Here are 18 point defects in crystals that contain selenium. Their distance to the site's neighbours and change in volume per atom were calculated with PBE in CP2K 2026.2.

```
crystal,crystal structure,defect,mean distance to neighbours (Å),change in volume (%)
TeSe5,P1,"P-doped, cell of 30 atoms",2.3149,-2.99
ZnIn2Se4,I-42m,25% Si,2.3337,-2.12
Cu3SbSe4,I-42m,"Si-doped, cell of 32 atoms",2.3753,-2.71
ZnCdSe2,P3m1,"Al-doped, cell of 32 atoms",2.5030,1.46
Zn3Cd2Te3Se2,R3m,16.7% P,2.5342,-3.62
Cd2TeSe,P-4m2,"V-doped, cell of 32 atoms",2.6297,-0.87
Cd3SeS2,P3m1,25% As,2.7079,-0.14
ZrHfSeC,R3m,"25% P, −2.4% biaxial strain in the (0001) plane",2.7270,-1.49
Nb4GaSe8,F-43m,12.5% Te,2.7467,2.01
ZrHf3Se8,P-4m2,12.5% Cl,2.7525,-2.14
SnSeS,Imma,"Bi-doped, cell of 24 atoms",2.8259,1.70
GaAgSe2,I-42d,25% Pb,2.8369,5.96
PtTeSe,P3m1,"In-doped, cell of 27 atoms",2.8645,3.20
HgCdSe2,Pmn2_1,25% Bi,2.9596,5.12
Cd5TeSe4,I-4m2,25% Bi,2.9736,5.21
Pb3TeSe2,P-3m1,"Sb-doped, −1.5% biaxial strain in the (0001) plane, cell of 24 atoms",3.1525,-0.38
In2SeS2,C2,25% Br,3.1705,10.08
Pb6Te5Se,C2/m,"Sb-doped, cell of 24 atoms",3.1886,-0.83
```

The largest change in volume per atom belongs to In2SeS2 with 25% Br (10.08 %) and the smallest to Zn3Cd2Te3Se2 with 16.7% P (-3.62 %). Crystals with a larger distance to the site's neighbours mostly have a larger change in volume per atom too. ZrHf3Se8 with 12.5% Cl and Al-doped ZnCdSe2 go against this: ZrHf3Se8 with 12.5% Cl has the larger distance to the site's neighbours (2.7525 Å vs 2.5030 Å), yet its change in volume per atom is smaller (-2.14 % vs 1.46 %).